**Crystals of space group R-3m that contain silicon: computed density and volume per atom**

Below are the density and volume per atom of 11 crystals of space group R-3m that contain silicon. These were computed, not measured. We used PBEsol as run in CP2K. We did not calculate the mean atomic mass. We read it off the chemical formula.

| crystal | mean atomic mass (u) | density (g/cm³) | volume per atom (Å³) |
|---|---|---|---|
| CoNi2RuSi8 | 41.84 | 5.194 | 13.4 |
| Si5GeN8 | 23.22 | 4.427 | 8.7 |
| SiB4 | 14.27 | 2.604 | 9.1 |
| CoPtRu2Si8 | 56.74 | 6.439 | 14.6 |
| CoNiSi4 | 38.33 | 4.995 | 12.7 |
| CoPdRu2Si8 | 49.35 | 5.606 | 14.6 |
| CoNiRu2Si8 | 45.37 | 5.418 | 13.9 |
| TaMoSi2 | 83.27 | 8.632 | 16.0 |
| SiGe | 50.36 | 3.814 | 21.9 |
| CoIrRu2Si8 | 56.50 | 6.485 | 14.5 |
| Co3RuSi8 | 41.88 | 5.288 | 13.2 |

- Volume per atom and mean atomic mass tended to rise together. A larger volume per atom usually came with a higher mean atomic mass.
- The tendency failed for SiGe and CoPtRu2Si8. SiGe had a larger volume per atom (21.9 Å³ against 14.6 Å³). But its mean atomic mass of 50.36 u was lower than the 56.74 u of CoPtRu2Si8.
- Of all the crystals, SiGe reached the largest volume per atom: 21.9 Å³. Si5GeN8 had the smallest volume per atom: 8.7 Å³.